The c/a ratio, density, shortest interatomic distance and volume per atom below were calculated for 7 crystals that contain manganese with PBEsol, using the unnamed code.

```
crystal,structure,c/a,density (g/cm³),shortest distance (Å),volume per atom (Å³)
MnAlGe,P4/nmm,1.512,6.0,2.50,14.38
MnGaGe,P4/nmm,1.481,7.6,2.48,14.42
Mn2Ge,P6_3/mmc,1.211,8.3,2.37,12.13
MnNiGe,P6_3/mmc,1.288,8.6,2.31,11.98
LaMnO3,R-3c,2.398,7.0,1.96,11.54
Mn3N2,P-3m1,2.233,7.3,1.87,8.81
Mn3N2,I4/mmm,4.241,6.9,1.86,9.25
```

In most cases, a crystal with a larger volume per atom also has a larger shortest interatomic distance. One exception is MnGaGe compared with MnAlGe: a larger volume per atom (14.42 Å³ against 14.38 Å³), but a smaller shortest interatomic distance (2.48 Å against 2.50 Å). Mean shortest interatomic distance: 2.42 Å for the 4 crystals that contain germanium, 1.90 Å for the others.